In the following table I have gathered the density and mean nearest-neighbour distance of 12 crystals of space group C2/m, which were obtained from MACE-MPA-0 calculations carried out in MACE. Unlike the other columns, the mean atomic mass was not calculated but taken from the formula of each crystal.

```json
[
  {"crystal": "Ni2RhTe4", "density (g/cm³)": 8.1, "mean nearest-neighbour distance (Å)": 2.621, "mean atomic mass (u)": 104.4},
  {"crystal": "ZnCd5O6", "density (g/cm³)": 7.7, "mean nearest-neighbour distance (Å)": 2.298, "mean atomic mass (u)": 60.3},
  {"crystal": "Ti2V2CN", "density (g/cm³)": 5.3, "mean nearest-neighbour distance (Å)": 2.020, "mean atomic mass (u)": 37.3},
  {"crystal": "Cr2FeAuO4", "density (g/cm³)": 7.2, "mean nearest-neighbour distance (Å)": 2.007, "mean atomic mass (u)": 52.6},
  {"crystal": "ScAl3N4", "density (g/cm³)": 3.5, "mean nearest-neighbour distance (Å)": 1.930, "mean atomic mass (u)": 22.7},
  {"crystal": "Ni3Cu2Sn2", "density (g/cm³)": 7.9, "mean nearest-neighbour distance (Å)": 2.483, "mean atomic mass (u)": 77.2},
  {"crystal": "GeSnSb4Te8", "density (g/cm³)": 6.5, "mean nearest-neighbour distance (Å)": 3.011, "mean atomic mass (u)": 121.4},
  {"crystal": "ZrNb5C6", "density (g/cm³)": 7.4, "mean nearest-neighbour distance (Å)": 2.248, "mean atomic mass (u)": 52.3},
  {"crystal": "KTlPb2I6", "density (g/cm³)": 5.3, "mean nearest-neighbour distance (Å)": 3.319, "mean atomic mass (u)": 141.9},
  {"crystal": "LiPS3", "density (g/cm³)": 2.0, "mean nearest-neighbour distance (Å)": 2.143, "mean atomic mass (u)": 26.8},
  {"crystal": "ZrHf2TiO2", "density (g/cm³)": 9.8, "mean nearest-neighbour distance (Å)": 2.260, "mean atomic mass (u)": 88.0},
  {"crystal": "Ba3IrO6", "density (g/cm³)": 6.6, "mean nearest-neighbour distance (Å)": 2.176, "mean atomic mass (u)": 70.0}
]
```

At 3.319 Å, the mean nearest-neighbour distance of KTlPb2I6 is the largest in the table, whereas ScAl3N4 has the smallest mean nearest-neighbour distance, with 1.930 Å. The mean atomic mass and the mean nearest-neighbour distance appear to be linked, since a higher mean atomic mass generally comes with a larger mean nearest-neighbour distance in this set. Cr2FeAuO4 does not follow this trend, however: its mean atomic mass is higher than that of LiPS3 (52.6 u against 26.8 u), yet its mean nearest-neighbour distance, 2.007 Å, is smaller than the 2.143 Å of LiPS3.